# A table of maximum atomic spin moment and density of states near the Fermi level for point defects in crystals that contain molybdenum

Using LDA in CP2K 2026.2, we obtained the maximum atomic spin moment and density of states near the Fermi level of 6 point defects in crystals that contain molybdenum. The table shows them. The crystal structures were relaxed with PBE+D3(BJ) beforehand.

| crystal | crystal structure | defect | max. spin moment of an atom (μB) | DOS within 0.4 eV of the Fermi level (states/eV per atom) |
|---|---|---|---|---|
| VMoSeS3 | P3m1 | S vacancy (site 3 of 3), cell of 23 atoms | 0.330 | 0.46 |
| VMoS4 | P-6m2 | P-doped, cell of 24 atoms | 0.614 | 0.46 |
| VMoSe2S2 | P3m1 | P-doped, cell of 24 atoms | 0.788 | 0.46 |
| VMo3Te2S6 | P3m1 | P-doped, cell of 36 atoms | 0.893 | 0.28 |
| VMoTe2S2 | P-6m2 | Al-doped, cell of 24 atoms | 0.901 | 0.63 |
| VMoSe4 | P-6m2 | Cr-doped, cell of 24 atoms | 0.908 | 0.35 |

The maximum atomic spin moment is largest for Cr-doped VMoSe4, at 0.908 μB, and smallest for the S vacancy in VMoSeS3, at 0.330 μB. In this table, maximum atomic spin moment and density of states near the Fermi level show no clear relation. Al-doped VMoTe2S2 and Cr-doped VMoSe4 nearly match in maximum atomic spin moment: 0.901 μB against 0.908 μB. In density of states near the Fermi level they do not: 0.63 states/eV per atom against 0.35 states/eV per atom.